Band gap and volume per atom across crystals that contain sodium

Calculations with PBEsol+U in VASP supplied the band gap and volume per atom for the 6 crystals that contain sodium listed here. No calculation was needed for the mean atomic mass, which is fixed by the composition of each crystal.

| crystal | structure | band gap (eV) | volume per atom (Å³) | mean atomic mass (u) |
|---|---|---|---|---|
| NaLaO2 | I4_1/amd | 3.1 | 16.140 | 48 |
| NaGdO2 | I4_1/amd | 3.6 | 14.102 | 53 |
| NaTi2BiO6 | R3 | 2.7 | 11.831 | 42 |
| Na2MoO4 | spinel | 4.8 | 13.353 | 29 |
| NaCrSe2 | R-3m | 0.5 | 20.758 | 58 |
| NaCuO2 | C2/m | 1.0 | 11.229 | 30 |

- The spread in volume per atom is bounded by NaCuO2, at 11.229 Å³, and NaCrSe2, at 20.758 Å³.
- A higher mean atomic mass usually goes along with a larger volume per atom, although the pattern is not strict.
- The trend fails for NaGdO2 against NaLaO2: NaGdO2 leads in mean atomic mass (53 u against 48 u), but its volume per atom is smaller (14.102 Å³ against 16.140 Å³).